Values for bulk moduli of 18 crystals of three elements come from r2SCAN+rVV10 calculations run in the unnamed code. The mean atomic mass is not a computed result, it follows from the formula.

\begin{tabular}{lrrr}
\hline
crystal & structure & bulk modulus (GPa) & mean atomic mass (u) \\
\hline
ZrZnF6 & Fm-3m & 92.66 & 34 \\
InAgSe2 & I-42d & 54.28 & 95 \\
Ca2PbO4 & Pbam & 121.59 & 50 \\
SnPbO3 & Cmcm & 105.70 & 75 \\
Sn2SeS & Pmc2\_1 & 31.71 & 87 \\
La2GeI2 & C2/m & 24.37 & 121 \\
Y2Si2O7 & P2\_1/c & 145.18 & 31 \\
BaHgO2 & R-3m & 54.69 & 92 \\
SnPb3Se4 & C2/m & 24.18 & 132 \\
Ga2Te2S & Cc & 31.62 & 85 \\
W4Te5S3 & Cm & 43.95 & 122 \\
Ga2SeS & P-3m1 & 34.07 & 63 \\
AlGaBi2 & P-4m2 & 45.60 & 129 \\
CsAuO & I4/mmm & 29.60 & 115 \\
AlInS3 & R3c & 93.58 & 48 \\
AlB5N6 & P-62m & 134.59 & 14 \\
HfPt3Se8 & C2/m & 36.49 & 116 \\
GaCuSe2 & P-4m2 & 73.63 & 73 \\
\hline
\end{tabular}

A higher bulk modulus usually goes with a lower mean atomic mass. An exception: BaHgO2 has a higher bulk modulus than Ga2SeS (54.69 GPa, 34.07 GPa), and still its mean atomic mass is higher (92 u, 63 u). Another exception is AlGaBi2 against Ga2Te2S. The bulk modulus of AlGaBi2 is higher, 45.60 GPa against 31.62 GPa, but its mean atomic mass of 129 u is higher than the 85 u of Ga2Te2S. Mean bulk modulus: 91.35 GPa for the 5 crystals that contain oxygen, 55.44 GPa for the others.